Comparison of effective electron mass, formation energy and band gap across crystals of space group R3m that contain oxygen

For 7 crystals of space group R3m that contain oxygen, the effective electron mass, formation energy and band gap were calculated with PBEsol in VASP. The results follow. The mean atomic mass is not a computed result. It follows from the chemical formula.

| crystal | electron mass (mₑ) | mean atomic mass (u) | formation energy (eV/atom) | band gap (eV) |
|---|---|---|---|---|
| K3LiNb4O12 | 0.8 | 34.39 | -2.6264 | 2.3 |
| Cs3Rb5O4 | 0.4 | 74.17 | -1.0203 | 0.6 |
| Ba2SrTiMoO8 | 3.1 | 48.78 | -2.8606 | 2.8 |
| InGaZnO4 | 0.2 | 44.85 | -1.7346 | 1.2 |
| CaAlInO4 | 0.3 | 35.13 | -2.4801 | 2.2 |
| SiGeSn2O8 | 0.4 | 38.84 | -1.7195 | 2.4 |
| Sc4ZnCdO8 | 0.5 | 34.69 | -2.8595 | 3.2 |

Cs3Rb5O4 shows the highest formation energy of the set, -1.0203 eV/atom, and Ba2SrTiMoO8 the lowest, -2.8606 eV/atom. Crystals with a larger band gap tend to have a lower formation energy. The trend does not hold for SiGeSn2O8 against CaAlInO4. Although SiGeSn2O8 has a larger band gap, 2.4 eV compared with 2.2 eV, its formation energy of -1.7195 eV/atom is higher than the -2.4801 eV/atom of CaAlInO4. It should be kept in mind that such calculations do not establish whether these crystals can all be made. Some exist only on paper.